**Density of states near the Fermi level, volume per atom and density across crystals that contain strontium**

Below you'll find 13 crystals that contain strontium with their density of states near the Fermi level, volume per atom and density. These are calculated values. The method was rSCAN, run in VASP.

| crystal | structure | DOS within 0.2 eV of the Fermi level (states/eV per atom) | volume per atom (Å³) | density (g/cm³) |
|---|---|---|---|---|
| BaSrTa2O6 | Fm-3m | 0.226 | 13.417 | 8.451 |
| SrPd2As2 | I4/mmm | 0.378 | 19.886 | 7.520 |
| BaSrRu2O6 | Imm2 | 0.242 | 12.553 | 6.919 |
| Sr2HfNbO6 | P4/mmm | 0.254 | 13.619 | 6.616 |
| SrPd2Si2 | I4/mmm | 0.534 | 18.520 | 6.395 |
| Sr2NbPbO6 | P4/mmm | 0.087 | 14.925 | 6.357 |
| Sr2NbSnO6 | P4/mmm | 0.350 | 13.487 | 5.945 |
| SrCoO3 | cubic perovskite | 0.606 | 10.905 | 5.925 |
| SrAl2SnO6 | P4/mmm | 0.177 | 10.130 | 5.840 |
| Sr2FeNiO6 | P4/mmm | 0.325 | 11.008 | 5.820 |
| Sr2TiNbO6 | P4/mmm | 0.203 | 12.730 | 5.374 |
| SrSi2Ge2 | P-3m1 | 0.217 | 22.968 | 4.179 |
| SrAl2Si2 | P-3m1 | 0.090 | 22.526 | 2.916 |

For volume per atom, SrSi2Ge2 is at the top with 22.968 Å³. SrAl2SnO6 is at the bottom with 10.130 Å³. In this set, the volume per atom doesn't follow the density of states near the Fermi level in any clear direction.